## Data for films with (11-20) faces that contain carbon: density of states near the Fermi level and mean nearest-neighbour distance

Listed here are the density of states near the Fermi level and mean nearest-neighbour distance of 10 films with (11-20) faces that contain carbon, each value calculated with PBE in VASP.

```
crystal            crystal structure                    film  DOS within 0.2 eV of the Fermi level (states/eV per atom)  mean nearest-neighbour distance (Å)
Mo3P2C(11-20)                      –  10 Å, C at the surface                                                      0.666                               2.2846
Ti2SnC(11-20)               P6_3/mmc                   6.3 Å                                                      0.877                               2.2552
TaC(11-20)                   WC type                  10.7 Å                                                      0.612                               2.1867
Zr4C3N(11-20)                   R-3m                   6.6 Å                                                      0.365                               2.1591
Zr2Hf3W5C5(11-20)                  –  8 Å, Zr at the surface                                                      0.710                               2.1155
HfMoCN(11-20)                   P3m1                   7.5 Å                                                      0.566                               2.1099
NbMoCN(11-20)                   P3m1                   8.8 Å                                                      0.394                               2.1060
Si2GeC(11-20)                    R3m                   5.1 Å                                                      0.332                               2.0010
Si3C(11-20)                      R3m                   5.1 Å                                                      0.384                               1.9860
WSiC2(11-20)                  P6_3mc                   7.8 Å                                                      0.297                               1.9023
```

Where the density of states near the Fermi level is higher, the mean nearest-neighbour distance tends to be larger too. I note Zr2Hf3W5C5(11-20) and TaC(11-20) as one departure from the rule. The density of states near the Fermi level of Zr2Hf3W5C5(11-20) (0.710 states/eV per atom) is higher than that of TaC(11-20) (0.612 states/eV per atom), and still its mean nearest-neighbour distance, 2.1155 Å, is smaller than 2.1867 Å. For the crystals that contain silicon, 3 in all, the density of states near the Fermi level averages 0.338 states/eV per atom, while the others average 0.599 states/eV per atom. Of the crystals listed, Ti2SnC(11-20) has the highest density of states near the Fermi level (0.877 states/eV per atom) and WSiC2(11-20) the lowest density of states near the Fermi level (0.297 states/eV per atom).